# Calculated shear modulus, transverse speed of sound and density for crystals of four elements

Listed below are 11 crystals of four elements together with their shear modulus, transverse speed of sound and density. The values come from PET-OMat-S calculations performed in UPET.

```
crystal,shear modulus (GPa),transverse speed of sound (km/s),density (g/cm³)
Cs2SnICl5 (I4mm),4.28,1.12,3.398
Li2AlGaTe4 (I-4),13.88,1.82,4.195
Al3Ga2InTe6 (Cm),16.16,1.69,5.692
Ba2WMoO8 (I-4),22.79,2.06,5.378
Al2InSbP2 (I-4m2),33.03,2.94,3.817
Co2Ni2PdSi10 (Imm2),39.44,2.79,5.074
Si7Ge3SnC (Cm),45.54,3.50,3.717
AlIn2Cu3O6 (C2/m),54.09,3.03,5.888
Hf2Ni8As3P (Amm2),65.77,2.58,9.871
Y2Ga9InN12 (P1),68.08,3.44,5.739
CoNiCuPt (Pmmm),73.69,2.42,12.575
```

The density is highest for CoNiCuPt and lowest for Cs2SnICl5, with values of 12.575 g/cm³ and 3.398 g/cm³ respectively. In general, the shear modulus rises with the density, though not in every case. Al3Ga2InTe6 and Si7Ge3SnC run counter to this tendency. Al3Ga2InTe6 has the higher density of the two, 5.692 g/cm³ against 3.717 g/cm³, but a lower shear modulus, 16.16 GPa against 45.54 GPa. Splitting the table by whether the crystals contain nickel gives mean densities of 9.173 g/cm³ for those 3 and 4.728 g/cm³ for the rest. It should be kept in mind that these calculations do not establish whether each crystal can be made. Some of the crystals exist only on paper.